Crystals of space group P4/mmm that contain nickel and their degree of spin polarisation near the Fermi level, net spin moment per atom and volume per atom

We used the unnamed code with PBEsol to calculate the degree of spin polarisation near the Fermi level, net spin moment per atom and volume per atom of 10 crystals of space group P4/mmm that contain nickel. The table shows the values.

<table>
<tr><th>crystal</th><th>degree of spin polarisation (%)</th><th>net moment per atom (μB)</th><th>volume per atom (Å³)</th></tr>
<tr><td>CoNi2PtMo4</td><td>5.8</td><td>0.138</td><td>13.26</td></tr>
<tr><td>Fe4CoNi5</td><td>37.6</td><td>1.471</td><td>10.66</td></tr>
<tr><td>Co2NiSn</td><td>77.3</td><td>0.530</td><td>12.41</td></tr>
<tr><td>MnCoNi6</td><td>59.9</td><td>1.093</td><td>10.64</td></tr>
<tr><td>Co2Ni5Pt</td><td>76.4</td><td>0.897</td><td>11.08</td></tr>
<tr><td>Cr5Ni4Pt</td><td>16.1</td><td>0.179</td><td>11.29</td></tr>
<tr><td>Ni8CO</td><td>41.4</td><td>0.232</td><td>10.10</td></tr>
<tr><td>Mn3Co2Ni</td><td>52.6</td><td>2.097</td><td>11.37</td></tr>
<tr><td>FeCo2Ni</td><td>57.7</td><td>1.585</td><td>10.59</td></tr>
<tr><td>Mn4Co3Ni</td><td>60.0</td><td>2.068</td><td>11.29</td></tr>
</table>

In this set, the net spin moment per atom does not follow the volume per atom in any clear way. Cr5Ni4Pt and Mn3Co2Ni have nearly the same volume per atom, 11.29 Å³ and 11.37 Å³. Their net spin moments per atom differ clearly, 0.179 μB against 2.097 μB.